# Minimum direct gap and effective electron mass for a set of crystals of 5 elements

We used VASP 6.6.1 with PBEsol to calculate the minimum direct gap and effective electron mass of 13 crystals of 5 elements. The table shows the values.

\begin{tabular}{lrrr}
\hline
crystal & structure & minimum direct gap (eV) & electron mass (mₑ) \\
\hline
Al2GaInSbAs3 & Amm2 & 0.438 & 0.06 \\
Ba2Ca2BiAsS & I4mm & 0.388 & 0.17 \\
BaZrSnPbO6 & Pmmm & 3.224 & 0.44 \\
KCaZrNbO6 & F-43m & 2.346 & 0.47 \\
KCaHfNbO6 & F-43m & 2.457 & 0.48 \\
Si3GeSeN4O & P1 & 3.603 & 0.68 \\
CsKAgBiBr6 & F-43m & 2.231 & 0.28 \\
K4AgAuSbAs & Cm & 1.135 & 0.32 \\
SrZrHfPbO6 & F-43m & 3.126 & 0.36 \\
BaTiSnPbO6 & I-4 & 2.935 & 0.48 \\
MgCu2SiSe2S2 & Fmm2 & 1.215 & 0.18 \\
Mg4ZrSi2SnN8 & P1 & 2.833 & 0.35 \\
CsRbNaYCl6 & F-43m & 5.056 & 1.38 \\
\hline
\end{tabular}

The effective electron mass is largest for CsRbNaYCl6 and smallest for Al2GaInSbAs3. The effective electron mass and the minimum direct gap tend to rise together. The tendency does not hold for KCaHfNbO6 and SrZrHfPbO6. Although the effective electron mass of KCaHfNbO6 is larger (0.48 mₑ against 0.36 mₑ), its minimum direct gap is smaller (2.457 eV against 3.126 eV). KCaZrNbO6 and Mg4ZrSi2SnN8 are also an exception. KCaZrNbO6 has the larger effective electron mass (0.47 mₑ against 0.35 mₑ), yet its minimum direct gap is smaller (2.346 eV against 2.833 eV). Crystals that contain arsenic (3 of them) have a mean effective electron mass of 0.18 mₑ, compared with 0.51 mₑ for the others.